## Calculated band gap, ionisation energy and electron affinity of films that contain lutetium

The following values of band gap, ionisation energy and electron affinity were calculated for 10 films that contain lutetium with HSE06@PBE, using GPAW 26.7.0. All structures were relaxed with r2SCAN before these calculations.

| crystal | crystal structure | film | band gap (eV) | ionisation energy (eV) | electron affinity (eV) |
|---|---|---|---|---|---|
| Lu2S3(0001) | R-3c | 12.0 Å | 3.4 | 7.87 | 4.455 |
| LuAgSe2(001) | P2_12_12_1 | 6.7 Å | 3.4 | 6.88 | 3.484 |
| LuInO3(10-11) | R-3 | 9.2 Å | 3.3 | 6.39 | 3.089 |
| NaLuSeS(110) | I4_1md | 11.9 Å | 3.2 | 5.56 | 2.359 |
| LuPO4(110) | I4_1/amd | 9.6 Å | 6.5 | 8.83 | 2.348 |
| KLuS2(11-20) | R-3m | 8.0 Å | 3.7 | 5.43 | 1.777 |
| CsLuS2(11-20) | R-3m | 4.0 Å | 3.9 | 5.69 | 1.774 |
| LuOF(0001) | R-3m | 18.6 Å | 6.2 | 7.86 | 1.667 |
| LuF3(11-20) | P-3m1 | 7.7 Å | 9.2 | 10.79 | 1.591 |
| LaLuO3(010) | P2_1/m | 5.6 Å | 3.9 | 5.11 | 1.221 |

Lu2S3(0001) shows the largest electron affinity, 4.455 eV, while LaLuO3(010) shows the smallest electron affinity, 1.221 eV. Across the table, the band gap generally falls as the electron affinity rises. Lu2S3(0001) and NaLuSeS(110) run against this tendency: Lu2S3(0001) has the larger electron affinity (4.455 eV against 2.359 eV), yet its band gap is larger (3.4 eV against 3.2 eV). NaLuSeS(110) and LuPO4(110) have nearly the same electron affinity (2.359 eV and 2.348 eV), but their band gap differs clearly: 3.2 eV against 6.5 eV.